Volume per atom and maximum atomic spin moment of crystals that contain vanadium

The table below lists the volume per atom and maximum atomic spin moment of 10 crystals that contain vanadium, all calculated with PBE in VASP.

| crystal | volume per atom (Å³) | max. spin moment of an atom (μB) |
|---|---|---|
| VTe2 (CdI2 type) | 27.59 | 1.0 |
| V2GaPd2Rh (P-3m1) | 14.61 | 0.8 |
| LaVBN (P4/nmm) | 14.25 | 0.4 |
| V4Co2B (Fd-3m) | 11.81 | 0.4 |
| CaV9Rh (P6_3/mmc) | 16.34 | 0.0 |
| ZrVFe (Amm2) | 15.31 | 1.4 |
| VOsGe (Cm) | 14.63 | 1.3 |
| V3Ga (Pm-3n) | 13.71 | 0.2 |
| VMo4Si3 (I4/mcm) | 14.07 | 0.0 |
| Zr3HfV2 (Fd-3m) | 19.68 | 0.0 |

The maximum atomic spin moments and volumes per atom listed here do not follow each other in any evident way.